Calculations with PBE in the unnamed code gave the formation energy, minimum optical phonon frequency and density of states near the Fermi level of 6 crystals that contain rhenium. The table shows the results.

| crystal | structure | formation energy (eV/atom) | min. optical phonon at Γ (cm⁻¹) | DOS within 0.2 eV of the Fermi level (states/eV per atom) |
|---|---|---|---|---|
| ReMoO6 | P4mm | -1.79 | 57 | 0.18 |
| TiReSi | P-62m | -0.73 | 141 | 0.25 |
| TiRe2Mo | Heusler | -0.28 | 174 | 0.40 |
| ReW3 | P2/m | 0.05 | 104 | 0.73 |
| CoRe2Si | F-43m | 0.08 | 161 | 0.62 |
| AgRe2 | Cmmm | 0.64 | 52 | 0.92 |

The density of states near the Fermi level tends to follow the formation energy. When the formation energy is higher, the density of states near the Fermi level is mostly higher. CoRe2Si and ReW3 go against this trend. CoRe2Si has the higher formation energy of the two, 0.08 eV/atom against 0.05 eV/atom. Yet its density of states near the Fermi level is lower: 0.62 states/eV per atom against 0.73 states/eV per atom. In this table, the density of states near the Fermi level of AgRe2 is the highest, at 0.92 states/eV per atom. That of ReMoO6 is the lowest, at 0.18 states/eV per atom.